### Calculated density and volume per atom, crystals that contain silver

For 15 crystals that contain silver I ran SevenNet-l3i5 calculations in SevenNet. The table gives the resulting density and volume per atom. The mean atomic mass follows from the formula alone.

```
crystal      structure  density (g/cm³)  mean atomic mass (u)  volume per atom (Å³)
AgW               Pmma           14.627                 145.9                16.559
AgAu            P4/mmm           14.030                 152.4                18.040
NiAgAuPd            Cm           12.450                 117.5                15.670
AgRu            P4/mmm           11.025                 104.5                15.734
Ag2PdSn             Pm           10.015                 110.2                18.274
Cu7Ag            P-6m2            9.112                  69.1                12.590
Al2Cd4AgIr         R3m            8.221                 100.5                20.291
AlCu2Ag           P2/m            7.664                  65.5                14.189
ScAg2           I4/mmm            7.539                  86.9                19.141
Ag2Sb2Te3Se     I4/mmm            6.925                 115.1                27.608
Ag2S              Cmcm            6.130                  82.6                22.374
BaAg2GeSe4       I-42m            5.523                  92.7                27.870
Ag2SiSe3        Cmc2_1            5.229                  80.1                25.443
CuAgAs2S2       Pmn2_1            4.862                  64.2                21.938
KAgH2O2           Amm2            3.588                  30.2                13.958
```

- AgW has the highest density in the table, 14.627 g/cm³. KAgH2O2 has the lowest, 3.588 g/cm³.
- Where the density is higher, the mean atomic mass is mostly higher as well.
- One exception: Cu7Ag has a higher density than Ag2Sb2Te3Se, 9.112 g/cm³ against 6.925 g/cm³, but its mean atomic mass is lower, 69.1 u against 115.1 u.
- Ag2Sb2Te3Se is less dense than Cu7Ag even though its atoms are heavier. They take up more room: 27.608 Å³ per atom against 12.590 Å³. Since density is mean atomic mass over volume per atom, that accounts for the difference.
- I see one more departure in AlCu2Ag and BaAg2GeSe4. Although AlCu2Ag has the higher density at 7.664 g/cm³ (BaAg2GeSe4: 5.523 g/cm³), the mean atomic mass of AlCu2Ag is lower, at 65.5 u compared with 92.7 u for BaAg2GeSe4.
- More room per atom explains the result. BaAg2GeSe4 has heavier atoms than AlCu2Ag, but a volume per atom of 27.870 Å³ against 14.189 Å³ makes it the less dense of the two.
- I split the table: 3 crystals contain selenium, with a mean density of 5.892 g/cm³. The rest have a mean of 9.105 g/cm³.